Listed here are 13 films that contain tungsten with their surface energy and mean nearest-neighbour distance. These are calculated values, obtained with PET-OMat-S in UPET, not measurements.

```json
[
  {"crystal": "W2Mo(001)", "crystal structure": "I4/mmm", "film": "18.9 Å", "surface energy (J/m²)": 3.9, "mean nearest-neighbour distance (Å)": 2.70},
  {"crystal": "NbW6(110)", "crystal structure": "C2/m", "film": "8.8 Å", "surface energy (J/m²)": 3.4, "mean nearest-neighbour distance (Å)": 2.64},
  {"crystal": "TaW2(001)", "crystal structure": "Fmmm", "film": "6.8 Å", "surface energy (J/m²)": 3.2, "mean nearest-neighbour distance (Å)": 2.75},
  {"crystal": "TiWC2(11-20)", "crystal structure": "R-3m", "film": "4.6 Å", "surface energy (J/m²)": 2.8, "mean nearest-neighbour distance (Å)": 2.10},
  {"crystal": "Ni4W(110)", "crystal structure": "I4/m", "film": "4.0 Å", "surface energy (J/m²)": 2.6, "mean nearest-neighbour distance (Å)": 2.49},
  {"crystal": "TiRu2W(110)", "crystal structure": "P4/mmm", "film": "8.4 Å", "surface energy (J/m²)": 2.4, "mean nearest-neighbour distance (Å)": 2.61},
  {"crystal": "W2SiGe(11-20)", "crystal structure": "P-6m2", "film": "9.4 Å", "surface energy (J/m²)": 1.9, "mean nearest-neighbour distance (Å)": 2.53},
  {"crystal": "CrWSi4(100)", "crystal structure": "Cmmm", "film": "9.0 Å", "surface energy (J/m²)": 1.9, "mean nearest-neighbour distance (Å)": 2.48},
  {"crystal": "HfCrW2N2(110)", "crystal structure": "P4mm", "film": "8.6 Å", "surface energy (J/m²)": 1.7, "mean nearest-neighbour distance (Å)": 2.10},
  {"crystal": "Al12W(001)", "crystal structure": "Im-3", "film": "3.8 Å", "surface energy (J/m²)": 1.2, "mean nearest-neighbour distance (Å)": 2.69},
  {"crystal": "ZnWO4(001)", "crystal structure": "P2/c", "film": "10.0 Å", "surface energy (J/m²)": 1.0, "mean nearest-neighbour distance (Å)": 1.88},
  {"crystal": "VWO4(010)", "crystal structure": "Cmmm", "film": "6.9 Å", "surface energy (J/m²)": 0.8, "mean nearest-neighbour distance (Å)": 1.96},
  {"crystal": "TiWO4(100)", "crystal structure": "Imm2", "film": "6.0 Å", "surface energy (J/m²)": 0.4, "mean nearest-neighbour distance (Å)": 1.85}
]
```

- The surface energy ranges from 0.4 J/m² for TiWO4(100) to 3.9 J/m² for W2Mo(001).
- As a rule, crystals with a higher surface energy also have a larger mean nearest-neighbour distance, though the tendency is not strict.
- Compare TiWC2(11-20) with Al12W(001): the surface energy of TiWC2(11-20) is higher (2.8 J/m² against 1.2 J/m²), while its mean nearest-neighbour distance is smaller (2.10 Å against 2.69 Å). This runs against the tendency.